### Data set of films that contain silicon with electron affinity, band gap and ionisation energy

With optB88-vdW in SIESTA, the electron affinity, band gap and ionisation energy were calculated for 10 films that contain silicon. The table collects the results. All structures were first relaxed with PBE, and these relaxed structures were used here.

| crystal | crystal structure | film | electron affinity (eV) | band gap (eV) | ionisation energy (eV) |
|---|---|---|---|---|---|
| SiGeO4(100) | Cmmm | 6.1 Å | 5.451 | 2.9 | 8.3 |
| SiO2(0001) | P3_121 | 7.4 Å | 5.093 | 3.6 | 8.7 |
| ZnSiN2(11-20) | R3m | 6.1 Å | 4.357 | 1.5 | 5.8 |
| SiGe5(010) | Imm2 | 18.2 Å, H-capped | 3.998 | 0.5 | 4.5 |
| TiPtSi(110) | half-Heusler | 10.4 Å | 3.894 | 0.2 | 4.1 |
| Si5Ge(11-20) | P3m1 | 5.9 Å, H-capped | 3.444 | 1.6 | 5.0 |
| SiC(110) | zinc blende | 7.7 Å, H-capped | 3.122 | 2.2 | 5.4 |
| Si2CN4(100) | Aea2 | 8.3 Å | 3.093 | 3.6 | 6.7 |
| ZrSiC2(11-20) | P6_3mc | 6.6 Å | 2.723 | 0.7 | 3.4 |
| MgSiN2(010) | Pna2_1 | 9.7 Å | 2.609 | 3.0 | 5.6 |

A larger band gap usually goes with a higher ionisation energy in this table, with some exceptions. Against this tendency, SiC(110) has a larger band gap than ZnSiN2(11-20) (2.2 eV against 1.5 eV) but a lower ionisation energy (5.4 eV against 5.8 eV).